### Results for the bulk modulus, Poisson's ratio and mean nearest-neighbour distance of crystals of four elements

Calculations with MACE-MPA-0+D3(BJ) in MACE 0.3.16 gave the bulk modulus, Poisson's ratio and mean nearest-neighbour distance for 16 crystals of four elements, which are tabulated below.

\begin{tabular}{lrrrr}
\hline
crystal & structure & bulk modulus (GPa) & Poisson's ratio & mean nearest-neighbour distance (Å) \\
\hline
SiGe2Sn3N8 & Pm & 155.6 & 0.376 & 1.8645 \\
As4Te4SeS & P2/m & 24.8 & 0.351 & 2.7775 \\
Mg2Zn3HgS6 & P3m1 & 66.3 & 0.351 & 2.3724 \\
Zr2GeSnO8 & I-42m & 216.1 & 0.347 & 1.9649 \\
AgAsH4O4 & P2/m & 43.4 & 0.345 & 1.2365 \\
HfIn2GeO7 & Cm & 109.0 & 0.343 & 1.8978 \\
Al3In3Sb5As & Pmm2 & 53.8 & 0.327 & 2.6611 \\
La2SnPbO6 & R-3 & 83.4 & 0.309 & 2.1938 \\
Cs3RbAs4O8 & Pm & 18.6 & 0.305 & 2.0739 \\
Ca2ScNbO6 & Pmm2 & 105.9 & 0.303 & 2.0273 \\
TiCd2SiO6 & Fm-3m & 204.6 & 0.293 & 1.9647 \\
ZrTiP2Cl2 & Pm & 25.2 & 0.290 & 2.5004 \\
Al3Ga5In2N10 & Pm & 224.0 & 0.268 & 2.1029 \\
Sr3ZrTi2O9 & P-3m1 & 169.7 & 0.253 & 2.1266 \\
HfAl2SnO6 & P4/mmm & 199.9 & 0.249 & 1.9839 \\
Ca6SiGeO2 & Fm-3m & 62.8 & 0.201 & 2.5528 \\
\hline
\end{tabular}

No clear relation between the bulk modulus and the Poisson's ratio was found in this table. Among these crystals, the Poisson's ratio was highest for SiGe2Sn3N8, with 0.376, and lowest for Ca6SiGeO2, with 0.201.